**Crystals of space group F222, calculated minimum optical phonon frequency, lattice parameter b and lattice parameter c**

This table gives 8 crystals of space group F222 with their minimum optical phonon frequency, lattice parameter b and lattice parameter c, calculated in UPET with PET-MAD-S 1.6.

| crystal | min. optical phonon at Γ (cm⁻¹) | b (Å) | c (Å) |
|---|---|---|---|
| Cd2CuAuPb2 | 38 | 9.8846 | 10.06 |
| HfNbGe4 | 93 | 8.7521 | 8.99 |
| TiTaSi2Ge2 | 121 | 8.4239 | 8.73 |
| TiMoSi2Ge2 | 127 | 8.3453 | 8.66 |
| TiVSi2Ge2 | 132 | 8.2704 | 8.55 |
| ZrWSi4 | 149 | 8.3251 | 8.82 |
| TiWSi4 | 180 | 8.1070 | 8.62 |
| TiNbSi4 | 200 | 8.2940 | 8.60 |

Minimum optical phonon frequency is highest for TiNbSi4 (200 cm⁻¹) and lowest for Cd2CuAuPb2 (38 cm⁻¹). Minimum optical phonon frequency tends to be lower where lattice parameter b is larger. One exception: the lattice parameter b of ZrWSi4 is larger than that of TiVSi2Ge2, 8.3251 Å against 8.2704 Å, yet its minimum optical phonon frequency, 149 cm⁻¹, is higher than 132 cm⁻¹.